The values in the table were not taken from experiment but calculated with PBEsol in VASP 6.6.1: they gave the density of states near the Fermi level, Grüneisen parameter and longitudinal speed of sound of 10 crystals that contain titanium.

```
crystal   structure  DOS within 0.2 eV of the Fermi level (states/eV per atom)  Grüneisen parameter at 300 K  longitudinal speed of sound (km/s)
TiPd3    Cu3Au type                                                      0.574                         2.295                               5.694
Hf2TiC3       P-3m1                                                      0.147                         1.595                               6.878
TiMo3          Cmmm                                                      0.874                         1.550                               6.266
TiNbMo2     Heusler                                                      1.087                         1.711                               5.623
TiS         WC type                                                      0.189                         1.465                               8.127
TiAl2          Cmcm                                                      0.713                         1.484                               7.428
ZrTi2C3      I4/mmm                                                      0.142                         1.606                               9.241
Zr2TiC3      I4/mmm                                                      0.140                         1.664                               8.672
TiAl3    Cu3Au type                                                      0.582                         1.622                               7.808
TiSi           Cmcm                                                      0.377                         1.450                               8.088
```

On the whole, the longitudinal speed of sound was lower where the density of states near the Fermi level was higher. This did not hold for TiAl2 and TiPd3. Although the density of states near the Fermi level was higher for TiAl2 (0.713 states/eV per atom) than for TiPd3 (0.574 states/eV per atom), the longitudinal speed of sound of TiAl2 (7.428 km/s) was higher than that of TiPd3 (5.694 km/s). We also recorded an exception for TiAl3 against Hf2TiC3. With density of states near the Fermi level values of 0.582 states/eV per atom and 0.147 states/eV per atom, TiAl3 was the one with the higher density of states near the Fermi level, but its longitudinal speed of sound (7.808 km/s) was higher than that of Hf2TiC3 (6.878 km/s).